### Crystals of the CsCl type, elastic constant C44, Drude plasma energy and Debye temperature

We ran PBE calculations in VASP for 9 crystals of the CsCl type. The table gives the resulting elastic constant C44, Drude plasma energy and Debye temperature for each of them.

| crystal | C44 (GPa) | Drude plasma energy (eV) | elastic Debye temperature (K) |
|---|---|---|---|
| TaNb | 48 | 8.9 | 255.17 |
| BePd | 79 | 7.1 | 411.85 |
| AlRh | 109 | 4.8 | 472.71 |
| BaHg | 15 | 4.8 | 129.41 |
| TiRu | 87 | 4.7 | 486.95 |
| VMn | 91 | 4.7 | 589.51 |
| ZrRu | 64 | 4.7 | 379.82 |
| LaHg | 24 | 4.4 | 140.60 |
| HfRu | 80 | 4.2 | 346.89 |

Looking at the Drude plasma energy column, the values range from 4.2 eV for HfRu up to 8.9 eV for TaNb. Knowing the Drude plasma energy of a crystal here does not tell you much about its elastic constant C44.